The Young's modulus and longitudinal speed of sound given here for 9 crystals of two elements came from MACE-MPA-0 calculations run in MACE 0.3.16.

```
crystal   structure  Young's modulus (GPa)  longitudinal speed of sound (km/s)
CoRu7        P4/mmm                    469                               6.888
Nb3C2          Pnma                    249                               6.828
Al3Cu    Cu3Au type                     62                               5.489
TaMo           Cmmm                    226                               5.184
AlSb       wurtzite                     63                               4.510
Al3Te4        Fd-3m                     56                               3.990
Ga4C           R-3m                     43                               3.523
CuSn4          Ccce                     27                               2.913
La3Pb    Cu3Au type                     53                               2.881
```

The Young's modulus was highest for CoRu7 and lowest for CuSn4, with values of 469 GPa and 27 GPa. A higher Young's modulus tended to go with a higher longitudinal speed of sound in this table. An example that did not follow was TaMo against Al3Cu. The Young's modulus was 226 GPa for TaMo and 62 GPa for Al3Cu, yet the longitudinal speed of sound of TaMo (5.184 km/s) was lower than that of Al3Cu (5.489 km/s).